### Calculated minimum direct gaps of crystals of space group P4/mmm

We calculated the minimum direct gaps of 9 crystals of space group P4/mmm using GLLB-SC as implemented in GPAW, and the results are collected in the following table. All calculations were carried out on structures that had been relaxed beforehand using PBE. The mean atomic mass is not a calculated result but follows directly from the chemical formula.

```
crystal     minimum direct gap (eV)  mean atomic mass (u)
Mg3ZnO4                       5.305                    25
Sr2HfTiO6                     4.072                    50
BaSrZr2O6                     6.263                    50
Ba2ZrSnO6                     5.534                    58
Ba2HfTiO6                     4.503                    60
ZrHf3O8                       6.326                    63
BaSrHf2O6                     6.858                    68
Cs2BaPbCl6                    4.751                    82
Cs2SnPbBr6                    2.047                   107
```

Among the crystals in the table, BaSrHf2O6 has the largest minimum direct gap (6.858 eV), whereas Cs2SnPbBr6 has the smallest (2.047 eV). The minimum direct gap does not follow the mean atomic mass in any evident way across this set.